We calculated the minimum optical phonon frequency, maximum zone-centre phonon frequency without LO shift and density for 9 crystals that contain titanium using PET-OMAD-S in UPET, and the results are gathered in the table. No calculation is behind the mean atomic mass. It is fixed by the composition given in the formula.

| crystal | structure | min. optical phonon at Γ (cm⁻¹) | max. phonon at Γ, no LO shift (cm⁻¹) | mean atomic mass (u) | density (g/cm³) |
|---|---|---|---|---|---|
| Hf2TiWSi8 | C222 | 125 | 409.16 | 67.8 | 7.7 |
| TiIr3 | I4/mmm | 116 | 241.71 | 156.1 | 18.4 |
| Ti3Al3C5 | P6_3/mmc | 73 | 931.93 | 25.9 | 4.1 |
| TiPtSi2 | Pm | 57 | 398.22 | 74.8 | 8.2 |
| Ti3P2Se3 | P-62m | -51 | 337.59 | 55.3 | 5.3 |
| TiO2 | P4_2/nmc | -95 | 651.20 | 26.6 | 4.6 |
| ZrTiIr4 | F-43m | -104 | 280.44 | 151.3 | 15.7 |
| ZrTiNb4N6 | C2 | -112 | 605.38 | 49.6 | 7.8 |
| BaTi2SnS6 | P4/mmm | -131 | 404.26 | 54.4 | 4.3 |

By and large, the mean atomic mass and the maximum zone-centre phonon frequency without LO shift move in opposite directions here: where the mean atomic mass is higher, the maximum zone-centre phonon frequency without LO shift is usually lower. The trend does not hold for Hf2TiWSi8 compared with Ti3P2Se3. Although Hf2TiWSi8 has the higher mean atomic mass, 67.8 u against 55.3 u, its maximum zone-centre phonon frequency without LO shift of 409.16 cm⁻¹ is higher than the 337.59 cm⁻¹ of Ti3P2Se3. Of all entries, Ti3Al3C5 has the highest maximum zone-centre phonon frequency without LO shift (931.93 cm⁻¹) and TiIr3 has the lowest maximum zone-centre phonon frequency without LO shift (241.71 cm⁻¹).

Negative values in this phonon table are how imaginary frequencies are listed. If one appears, the crystal is not stable in the structure given here.